**Calculated maximum atomic spin moment and gap between filled and empty levels for a set of point defects in crystals that contain scandium**

I calculated the maximum atomic spin moment and gap between filled and empty levels of 16 point defects in crystals that contain scandium with r2SCAN in VASP. The results are in the table.

```
crystal,crystal structure,defect,max. spin moment of an atom (μB),gap between filled and empty levels (eV)
Sc4In3N7,C2/m,8.33% Pb,0.217,0.08
LaScAl2O6,Imm2,"Sc vacancy, cell of 39 atoms",0.455,0.00
YScAlGaN4,Pm,"N vacancy (next to 2 Ga, 1 Sc and 1 Y), cell of 31 atoms",0.097,0.31
YSc3Al2N6,Cm,5.56% C,0.350,0.86
MgScSe2I,I-4m2,"Mn-doped, cell of 25 atoms",4.190,0.00
ScAlN2,R3m,"Sc vacancy, cell of 27 atoms",0.559,0.94
Sc3InO6,Cm,11.1% Zn,0.202,0.07
ScGa5N6,R3,"N interstitial, cell of 25 atoms",0.453,0.75
Sc2CdO4,spinel,"Sc vacancy, cell of 27 atoms",0.493,0.00
ScAlO3,R32,"Ge-doped, cell of 40 atoms",0.325,0.45
Sc2GaInN4,P3m1,"Sc vacancy (site 2 of 2), cell of 31 atoms",0.562,0.44
Sc2AsPO8,I-4m2,"Sc vacancy (site 1 of 2), cell of 35 atoms",0.424,0.00
YScTa2O8,P2,12.5% F,0.316,0.37
CuScO2,P6_3/mmc,"close pair of P dopants, cell of 32 atoms",0.196,0.00
Y3ScO6,R3,"Ba-doped, cell of 30 atoms",0.201,0.00
LuScSi2O7,C2,"F-doped, cell of 33 atoms",0.486,0.05
```

For this set, the maximum atomic spin moment and the gap between filled and empty levels appear unrelated. The maximum atomic spin moment of the Sc vacancy in LaScAl2O6 is 0.455 μB, that of the N interstitial in ScGa5N6 0.453 μB, almost equal. Their gaps between filled and empty levels differ clearly, 0.00 eV against 0.75 eV. Of the crystals in the table, Mn-doped MgScSe2I has the largest maximum atomic spin moment, 4.190 μB, and the N vacancy in YScAlGaN4 the smallest maximum atomic spin moment, 0.097 μB.